This table covers 12 crystals that contain hydrogen. For each one it gives the band gap and mean nearest-neighbour distance. We calculated these with LDA, using VASP.

```
crystal,structure,band gap (eV),mean nearest-neighbour distance (Å)
SrH2,rutile,2.0,2.3750
ZnGeH6,R-3,0.0,1.6973
KTlH4N2,Pm,0.7,1.3996
TiH,P4_2/mmc,0.0,1.8342
TiH2O,P4/mmm,0.0,1.8155
Li2BiH5,I4/m,0.0,1.8647
CaH2,rutile,2.3,2.1898
CoHO2,Cmcm,0.0,1.5386
LiHO,P4/nmm,4.2,1.2897
LaNdH6,R-3m,0.0,2.2752
K2HCl,P4/mmm,3.5,2.9575
ZnPb2H6,I4/mmm,0.0,2.0174
```

There is no clear trend between mean nearest-neighbour distance and band gap in this set of crystals.